Crystals that contain selenium: calculated Fermi velocity and formation energy

The Fermi velocity and formation energy of 7 crystals that contain selenium were obtained from r2SCAN+D3(BJ) calculations performed with GPAW 26.7.0 and are collected in the table.

```
crystal            mean Fermi velocity (×10⁵ m/s)  formation energy (eV/atom)
TiSeS (P3m1)                                2.829                      −1.452
TaSeS (R3m)                                 2.714                      −1.111
TaSe2 (R3m)                                 2.761                      −0.939
CdSe (rock salt)                            3.144                      −0.660
MgSe2 (CdI2 type)                           4.265                      −0.516
PtTeSe (P3m1)                               5.128                      −0.423
GeTeSe (P3m1)                               5.703                      −0.020
```

The highest Fermi velocity in the table is found for GeTeSe (5.703 ×10⁵ m/s), and the lowest for TaSeS (2.714 ×10⁵ m/s). A tendency is observed for the formation energy to be higher where the Fermi velocity is higher. TiSeS goes against this: its Fermi velocity is higher than that of TaSeS (2.829 ×10⁵ m/s against 2.714 ×10⁵ m/s), yet its formation energy is lower (−1.452 eV/atom against −1.111 eV/atom).